Table of energy above the bulk and mean nearest-neighbour distance for sheets that contain zirconium

Calculations with PET-MAD-S 1.6+D3(BJ) in UPET were carried out for 10 sheets that contain zirconium, and the resulting energy above the bulk and mean nearest-neighbour distance are collected in the table.

| crystal | form | energy above the bulk (J/m²) | mean nearest-neighbour distance (Å) |
|---|---|---|---|
| ZrTe5 | 2 layers | 0.292 | 2.8842 |
| ZrSn3Se8 | 2 layers | 0.325 | 2.7055 |
| ZrHf3Se7S | single layer | 0.336 | 2.6286 |
| Zr2HfSe6 | single layer | 0.336 | 2.6729 |
| ZrHf4S10 | single layer | 0.338 | 2.5424 |
| ZrSe2 | single layer | 0.338 | 2.6916 |
| ZrHf2Se6 | 2 layers | 0.344 | 2.6657 |
| Zr2Hf3S10 | 2 layers | 0.350 | 2.5471 |
| ZrSeS | 2 layers | 0.356 | 2.6083 |
| ZrS2 | 2 layers | 0.369 | 2.5674 |

Energy above the bulk and mean nearest-neighbour distance run roughly against each other: the crystals with a higher energy above the bulk mostly have a smaller mean nearest-neighbour distance. Exceptions exist, such as ZrSeS compared with ZrHf4S10. The energy above the bulk of ZrSeS (0.356 J/m²) is higher than that of ZrHf4S10 (0.338 J/m²), but its mean nearest-neighbour distance (2.6083 Å) is larger than 2.5424 Å. The smallest mean nearest-neighbour distance is obtained for ZrHf4S10 (2.5424 Å) and the largest mean nearest-neighbour distance for ZrTe5 (2.8842 Å).